For this exercise, 18 crystals that contain titanium were calculated with MS2 in GPAW 26.7.0, and the table gives their band gap, density and volume per atom.

```
crystal,structure,band gap (eV),density (g/cm³),volume per atom (Å³)
TiH2,fluorite,0.00,3.9,7.105
TiPdGe,half-Heusler,0.67,7.4,17.085
TiO2,P3_221,3.99,2.4,18.359
TiC,rock salt,0.00,4.9,10.124
Ti3CN2,P-3m1,0.00,5.2,9.705
CaTiO3,cubic perovskite,2.32,3.9,11.533
TiNiSn,half-Heusler,0.43,7.4,16.907
BaSrTi2O6,Fm-3m,2.18,5.6,12.416
SrTiO3,cubic perovskite,2.26,5.1,12.001
TiGe,zinc blende,0.23,4.1,24.302
TiSiO4,Cmmm,1.50,4.2,9.205
PbTiO3,cubic perovskite,1.85,8.3,12.170
Ti2TaCu3,P3m1,0.00,8.9,14.543
TiGeO4,P-4m2,2.24,5.2,9.784
TiTaNbCo9,P4mm,0.00,10.3,11.431
CaTiSO2,P4/mmm,1.23,3.4,14.810
BaTiO3,Amm2,2.38,6.0,12.940
TiNiGe,Pnma,0.00,7.3,13.541
```

Comparing the volume per atom and the band gap column, we find no clear trend between them. Splitting the table helps: the 4 crystals that contain germanium average 16.178 Å³ in volume per atom, while the others average 12.375 Å³. Of the crystals in the table, TiGe has the largest volume per atom, 24.302 Å³, and TiH2 the smallest, 7.105 Å³. Compare CaTiO3 with TiTaNbCo9. Their volumes per atom are almost equal, 11.533 Å³ and 11.431 Å³, while their band gaps differ clearly: 2.32 eV against 0.00 eV.